# Results for crystals of two elements: density of states near the Fermi level and Fermi velocity

We calculated density of states near the Fermi level and Fermi velocity for 7 crystals of two elements. All values come from r2SCAN calculations carried out in VASP 6.6.1. The geometries of the crystals come from an earlier relaxation with PBEsol.

```
crystal	DOS within 0.2 eV of the Fermi level (states/eV per atom)	mean Fermi velocity (×10⁵ m/s)
NiGe (R-3m)	0.6	4.45
Pb3C (P-4m2)	0.5	6.82
NbV (P2_1/m)	1.5	3.29
ZnAl3 (Cu3Au type)	0.3	15.17
GeSn (I-4m2)	0.4	13.12
ZrAg (P4/nmm)	0.5	4.99
PtRu3 (Imm2)	1.0	4.13
```

In Fermi velocity, the table spans from NbV, at 3.29 ×10⁵ m/s, up to ZnAl3, at 15.17 ×10⁵ m/s. There is a general tendency for a higher density of states near the Fermi level to go with a lower Fermi velocity.